Crystals that contain nitrogen: formation energy, volume per atom and density

Here are 11 crystals that contain nitrogen with their formation energy, volume per atom and density. These values come from PBEsol calculations run in VASP.

| crystal | structure | formation energy (eV/atom) | volume per atom (Å³) | density (g/cm³) |
|---|---|---|---|---|
| ScAl6GaN8 | P1 | -1.39 | 11.021 | 3.660 |
| TaNb2N3 | Amm2 | -1.37 | 10.649 | 10.623 |
| TaNb5N6 | P-62m | -1.35 | 10.432 | 9.677 |
| La2C2BrN4Cl | P-1 | -1.29 | 15.987 | 4.915 |
| V2N | P-31m | -1.14 | 10.188 | 6.296 |
| Sc3Ga2InN6 | C2/c | -1.02 | 10.877 | 6.020 |
| BaN2 | I4/mmm | -0.68 | 17.738 | 5.160 |
| Nb2W2CN3 | Cmmm | -0.53 | 10.382 | 12.147 |
| CrWCN | P3m1 | -0.39 | 9.167 | 11.858 |
| AlGa3InAs4N | Cm | -0.27 | 20.593 | 5.359 |
| CrRu3N4 | P-6m2 | 0.21 | 9.124 | 9.355 |

In this set, AlGa3InAs4N has the largest volume per atom, 20.593 Å³, and CrRu3N4 the smallest, 9.124 Å³. As a rough rule, crystals with a higher density here tend to have a smaller volume per atom, though not in every case.

TaNb2N3 and V2N go against the trend. The density is higher for TaNb2N3 (10.623 g/cm³ versus 6.296 g/cm³), but the volume per atom of TaNb2N3 (10.649 Å³) is larger than that of V2N (10.188 Å³). Compared with V2N, the crystal TaNb2N3 has more volume per atom but also heavier atoms, 68.13 u against 38.63 u on average. Since density is mean atomic mass over volume per atom, the heavier atoms make TaNb2N3 the denser one.